For this part of the work we calculated the volume per atom and density of 12 crystals of two elements, using PBE+D3 as implemented in GPAW, and the results are collected in the table below. Unlike the other columns, the mean atomic mass was not calculated but taken from the formula of each crystal.

```
crystal	structure	mean atomic mass (u)	volume per atom (Å³)	density (g/cm³)
HgTe	zinc blende	164.09	35.04	7.78
FeI2	CdI2 type	103.21	31.34	5.47
CdSe	wurtzite	95.69	28.46	5.58
MoSe2	P6_3/mmc	84.63	20.39	6.89
TaS2	P6_3/mmc	81.69	19.15	7.08
PtS2	CdI2 type	86.40	17.29	8.30
TiSe	CsCl type	63.42	15.79	6.67
NbRh	Pmma	97.91	15.44	10.53
SiO2	P6_422	20.03	14.08	2.36
TiSi2	P6/mmm	34.68	13.70	4.20
SnO2	P4_2/mnm	50.24	12.32	6.77
CuO	NiAs type	39.77	9.50	6.95
```

On the whole, crystals with a larger volume per atom also tend to have a higher mean atomic mass, although the trend is not without exceptions. The comparison between MoSe2 and NbRh runs the other way. Although the volume per atom of MoSe2 is larger, at 20.39 Å³ against 15.44 Å³, its mean atomic mass is lower, at 84.63 u against 97.91 u.

On average, the volume per atom is 11.97 Å³ among the 3 crystals that contain oxygen, compared with 21.84 Å³ among the rest of the table. The volume per atom ranges from 9.50 Å³ for CuO up to 35.04 Å³ for HgTe.